**Calculated band gaps for crystals of two elements**

Below you'll find the band gaps of 8 crystals of two elements. Everything was calculated in PySCF at the HSE06 level. For the structures, we started from ones relaxed with rVV10. The mean atomic mass is fixed by the formula alone and isn't an output of the calculations.

| crystal | mean atomic mass (u) | band gap (eV) |
|---|---|---|
| MoSe2 (R3m) | 85 | 1.33 |
| MoS2 (R3m) | 53 | 1.40 |
| WS2 (P6_3/mmc) | 83 | 1.50 |
| PbBr2 (R-3m) | 122 | 3.37 |
| WSe2 (P6_3/mmc) | 114 | 1.44 |
| MoTe2 (R3m) | 117 | 1.13 |
| WTe2 (P6_3/mmc) | 146 | 1.20 |
| PbI2 (R-3m) | 154 | 2.80 |

PbBr2 has the largest band gap here, 3.37 eV. At the other end is MoTe2, with 1.13 eV. If you try to line up band gap against mean atomic mass here, no pattern really shows up. In the series WS2 1.50 eV, WSe2 1.44 eV, WTe2 1.20 eV, one element moves down its group, and band gap decreases every time.